For 6 crystals of space group P3m1 that contain arsenic, we calculated the lattice parameter a, density, minimum optical phonon frequency and maximum zone-centre phonon frequency without LO shift with PBEsol+D3(BJ), running SIESTA. Here is what came out.

| crystal | a (Å) | density (g/cm³) | min. optical phonon at Γ (cm⁻¹) | max. phonon at Γ, no LO shift (cm⁻¹) |
|---|---|---|---|---|
| Al2GaSb2As | 4.217 | 4.625 | 41 | 366.98 |
| Ga2AsP | 3.897 | 4.819 | 58 | 364.97 |
| Cd2AsBr | 4.428 | 5.390 | 29 | 208.45 |
| GaInAs2 | 4.128 | 5.512 | 41 | 256.49 |
| ZnCdAsI | 4.177 | 5.682 | 37 | 262.81 |
| ZnHgAsI | 4.181 | 6.959 | 10 | 256.63 |

At the top end of the density column is ZnHgAsI (6.959 g/cm³), and at the bottom end is Al2GaSb2As (4.625 g/cm³). As a rough rule here, the higher the density, the lower the minimum optical phonon frequency. The trend does not hold for Ga2AsP compared with Al2GaSb2As. With 4.819 g/cm³ against 4.625 g/cm³, Ga2AsP has the higher density, but its minimum optical phonon frequency of 58 cm⁻¹ is higher than that of Al2GaSb2As, which is 41 cm⁻¹. Whether all of these crystals can be made is not something these calculations tell us, and some are known only on paper.